Crystals that contain indium: maximum zone-centre phonon frequency without LO shift, Poisson's ratio and entropy at 298 K

Here are maximum zone-centre phonon frequency without LO shift, Poisson's ratio and entropy at 298 K for 15 crystals that contain indium. Every value was calculated with PET-OMAD-S, using UPET.

```
crystal             max. phonon at Γ, no LO shift (cm⁻¹)  Poisson's ratio  entropy at 298 K (J/(K·mol of atoms))
TaInO4 (P2/c)                                        796             0.33                                   19.8
ScAlInN3 (P3m1)                                      664             0.26                                   17.4
GaIn3N4 (P-4m2)                                      600             0.32                                   21.7
Sc3InN (Pm-3m)                                       480             0.20                                   25.4
Ga2InP3 (I-4m2)                                      348             0.28                                   29.2
In4SbP3 (I-42m)                                      319             0.29                                   35.5
CuInS2 (I-42d)                                       313             0.36                                   34.1
In3Sb2P (Imm2)                                       299             0.30                                   40.7
In4As3P (P-43m)                                      295             0.29                                   37.4
Sc3In (Cu3Au type)                                   224             0.22                                   35.2
InCu3 (Cu3Au type)                                   200             0.35                                   38.8
HfInCu2 (Heusler)                                    171             0.33                                   39.1
LuInCu2 (Heusler)                                    153             0.33                                   42.5
InAs (rock salt)                                     125             0.33                                   45.5
InTe (rock salt)                                      88             0.33                                   50.4
```

Mostly, the crystals with a higher entropy at 298 K show a lower maximum zone-centre phonon frequency without LO shift. In3Sb2P goes against this: its entropy at 298 K is higher than that of Sc3In (40.7 J/(K·mol of atoms) against 35.2 J/(K·mol of atoms)), yet its maximum zone-centre phonon frequency without LO shift is higher, 299 cm⁻¹ against 224 cm⁻¹.

Mean maximum zone-centre phonon frequency without LO shift: 581 cm⁻¹ for the 3 crystals that contain nitrogen, 278 cm⁻¹ for all the others. For InTe the maximum zone-centre phonon frequency without LO shift is 88 cm⁻¹, the lowest in the set, whereas TaInO4 reaches 796 cm⁻¹, the highest.